### Distance to the site's neighbours and substitution energy in point defects in crystals that contain arsenic

This table gives calculated distance to the site's neighbours and substitution energy of 16 point defects in crystals that contain arsenic. The calculations were done with PET-OMAD-S in UPET 0.3.1.

<table>
<tr><th>crystal</th><th>crystal structure</th><th>defect</th><th>mean distance to neighbours (Å)</th><th>substitution energy (eV)</th></tr>
<tr><td>Si3As4</td><td>P-43m</td><td>Sn-doped, cell of 28 atoms</td><td>2.5820</td><td>0.861</td></tr>
<tr><td>In3AsP2</td><td>P-3m1</td><td>Si-doped, cell of 24 atoms</td><td>2.7782</td><td>0.992</td></tr>
<tr><td>Ga2In5As5P2</td><td>R3m</td><td>S-doped, cell of 42 atoms</td><td>2.5934</td><td>-0.486</td></tr>
<tr><td>Ga2SbAs</td><td>R3m</td><td>P-doped, cell of 28 atoms</td><td>2.4213</td><td>-0.014</td></tr>
<tr><td>GaAlAs2</td><td>P3m1</td><td>Hg-doped, −0.8% biaxial strain in the (0001) plane, cell of 36 atoms</td><td>2.5765</td><td>1.560</td></tr>
<tr><td>Nb6AsP5</td><td>C2</td><td>W-doped, cell of 60 atoms</td><td>2.4999</td><td>1.108</td></tr>
<tr><td>InB2As2P</td><td>P3m1</td><td>Zn-doped, cell of 24 atoms</td><td>2.3402</td><td>-0.095</td></tr>
<tr><td>BaFe2AsP</td><td>I4mm</td><td>Sr-doped, cell of 25 atoms</td><td>3.5819</td><td>0.095</td></tr>
<tr><td>Al5Sb2As3</td><td>C2</td><td>Se-doped, cell of 30 atoms</td><td>2.5780</td><td>-0.971</td></tr>
<tr><td>Al5AsP4</td><td>R3m</td><td>S-doped, cell of 40 atoms</td><td>2.4333</td><td>-1.056</td></tr>
<tr><td>CdGeAs2</td><td>I-42d</td><td>B-doped, cell of 32 atoms</td><td>2.1188</td><td>0.873</td></tr>
<tr><td>Al3SbAs2</td><td>Imm2</td><td>Ge-doped, cell of 30 atoms</td><td>2.5297</td><td>1.011</td></tr>
<tr><td>Ga3AlAs4</td><td>I222</td><td>Sn-doped, +0.5% biaxial strain in the (100) plane, cell of 32 atoms</td><td>2.6092</td><td>0.856</td></tr>
<tr><td>GaIn4As5</td><td>R3m</td><td>N-doped, cell of 30 atoms</td><td>2.2289</td><td>1.020</td></tr>
<tr><td>GaAs</td><td>zinc blende</td><td>Be-doped, cell of 32 atoms</td><td>2.2691</td><td>0.425</td></tr>
<tr><td>Al3GaInAs5</td><td>R3m</td><td>Si-doped, cell of 40 atoms</td><td>2.4206</td><td>1.084</td></tr>
</table>

Knowing the distance to the site's neighbours of a crystal in this table says little about its substitution energy. The highest substitution energy belongs to Hg-doped GaAlAs2 with 1.560 eV, the lowest substitution energy to S-doped Al5AsP4 with -1.056 eV. All defects are treated as neutral. Their energies refer to exchange of atoms with the pure elements.